The table below holds 7 point defects in crystals that contain oxygen. Its columns give the distance to the site's neighbours, change in volume per atom and density of states near the Fermi level. The values come from calculations with PBEsol in VASP 6.6.1.

| crystal | crystal structure | defect | mean distance to neighbours (Å) | change in volume (%) | DOS within 0.4 eV of the Fermi level (states/eV per atom) |
|---|---|---|---|---|---|
| La2BiO2 | I4/mmm | Sb-doped, cell of 25 atoms | 3.8845 | -0.6 | 0.165 |
| Sr3Fe2CuO6 | Pmmm | 16.7% As | 2.2551 | 15.4 | 0.515 |
| RhIr3O8 | Cmmm | In-doped, cell of 24 atoms | 2.0865 | 2.5 | 0.489 |
| AgO | P4_2/mmc | 6.25% N | 2.0639 | -0.6 | 0.468 |
| BaTaO3 | cubic perovskite | 25% Nb | 2.0561 | 0.0 | 0.238 |
| WO2 | rutile | 6.25% N | 1.9466 | 0.7 | 0.308 |
| Ba2LaCu3O7 | Pmmm | 14.3% N | 1.9119 | 1.2 | 0.433 |

Crystals with a larger change in volume per atom mostly have a higher density of states near the Fermi level as well. This is a tendency, not a strict rule. WO2 with 6.25% N and AgO with 6.25% N do not fit the tendency. WO2 with 6.25% N has a larger change in volume per atom (0.7 %, against -0.6 % for AgO with 6.25% N). Its density of states near the Fermi level is lower all the same (0.308 states/eV per atom, against 0.468 states/eV per atom).